Values of net spin moments per atom are given for 16 crystals that contain sulfur. They were obtained from LDA calculations run in SIESTA. All calculations use structures previously relaxed with rev-vdW-DF2. Unlike the other columns, the mean atomic mass requires no calculation beyond the formula.

| crystal | structure | net moment per atom (μB) | mean atomic mass (u) |
|---|---|---|---|
| MnS2 | Fd-3m | 0.91 | 39.7 |
| MnS2 | R-3m | 0.90 | 39.7 |
| VMoS4 | P-6m2 | 0.07 | 45.9 |
| VS2 | P6_3/mmc | 0.00 | 38.4 |
| CrCoS2Br2 | Pmm2 | 0.49 | 55.8 |
| CrSeS | P3m1 | 0.70 | 54.3 |
| MnS2 | Pnnm | 0.29 | 39.7 |
| Ga2NiS4 | C2/m | 0.00 | 46.6 |
| Re2SeS3 | P3m1 | 0.00 | 91.3 |
| NbReMo2S8 | P3m1 | 0.01 | 60.6 |
| NiPS3 | C2/m | 0.00 | 37.2 |
| CrSbS3 | P3m1 | 0.60 | 54.0 |
| MnGa2S4 | R3m | 0.60 | 46.1 |
| NbReS4 | P-6m2 | 0.00 | 67.9 |
| VPt2Se3S3 | P3m1 | 0.13 | 86.0 |
| CrPS4 | C2/m | 0.50 | 35.2 |

Similar mean atomic mass does not imply similar net spin moment per atom: VMoS4 and MnGa2S4 have values of mean atomic mass of 45.9 u and 46.1 u, yet values of net spin moment per atom of 0.07 μB and 0.60 μB. The data show no systematic dependence of net spin moment per atom on mean atomic mass. The 4 crystals that contain manganese have a mean net spin moment per atom of 0.68 μB, the remaining ones 0.21 μB.